Below are the effective electron mass and minimum direct gap of 8 crystals that contain hafnium. We calculated them with BLYP, using SIESTA. The structures were relaxed beforehand with r2SCAN. The mean atomic mass is not a calculated result. It follows directly from the formula.

| crystal | structure | electron mass (mₑ) | minimum direct gap (eV) | mean atomic mass (u) |
|---|---|---|---|---|
| ZrHf2TiO8 | R3m | 2.4 | 2.099 | 52.01 |
| ZrHfSi2O8 | Imm2 | 1.2 | 3.026 | 37.82 |
| HfSi2GeO8 | P3m1 | 0.7 | 4.095 | 36.27 |
| Ca2HfO4 | Pbam | 0.7 | 3.928 | 46.09 |
| BaHfSi3O9 | P-6c2 | 0.6 | 5.133 | 38.86 |
| HfSi2SnO8 | Imm2 | 0.3 | 2.905 | 40.11 |
| HfSi2PbO8 | Imm2 | 0.3 | 1.306 | 47.49 |
| HfPbO3 | cubic perovskite | 0.3 | 2.579 | 86.74 |

Of all the crystals here, BaHfSi3O9 has the largest minimum direct gap: 5.133 eV. At the other end sits HfSi2PbO8, with 1.306 eV. Compare the mean atomic mass with the minimum direct gap. In most cases the crystal whose mean atomic mass is higher has the smaller minimum direct gap. HfPbO3 is an exception. Its mean atomic mass is higher than that of HfSi2PbO8 (86.74 u against 47.49 u). Yet its minimum direct gap is larger: 2.579 eV against 1.306 eV.